Minimum direct gap, ionisation energy and electron affinity calculated for films that contain nitrogen

The following table contains minimum direct gap, ionisation energy and electron affinity for 7 films that contain nitrogen. The values were calculated with the unnamed plane-wave code at the HSEsol level. The calculations were performed on structures previously relaxed at the PBE level.

```
crystal          crystal structure                     film  minimum direct gap (eV)  ionisation energy (eV)  electron affinity (eV)
BN(110)                zinc blende                    6.4 Å                    3.941                     7.5                     3.9
ScAlIn2N4(010)                  Cm                    3.4 Å                    2.650                     5.6                     3.0
ScInN2(11-20)                    –   7 Å, Sc at the surface                    2.391                     5.3                     3.0
YScIn2N4(11-20)                  –    7 Å, Y at the surface                    2.110                     4.8                     2.7
Al9SbAs2N6(100)                  –  10 Å, Sb at the surface                    2.025                     5.6                     3.7
Sc3AlN4(010)                  C2/m                    7.8 Å                    1.664                     4.0                     2.3
La4Se3N2(100)                 Pnnm                   10.8 Å                    1.638                     4.9                     3.3
```

The ionisation energy is mostly higher where the electron affinity is larger. Against this trend, the ionisation energy of La4Se3N2(100) (4.9 eV) is lower than that of ScAlIn2N4(010) (5.6 eV), even though the electron affinity of La4Se3N2(100) (3.3 eV) is larger than that of ScAlIn2N4(010) (3.0 eV).

The 4 crystals that contain scandium have a mean ionisation energy of 4.9 eV, the others one of 6.0 eV. Of all entries, the ionisation energy is highest for BN(110) (7.5 eV) and lowest for Sc3AlN4(010) (4.0 eV).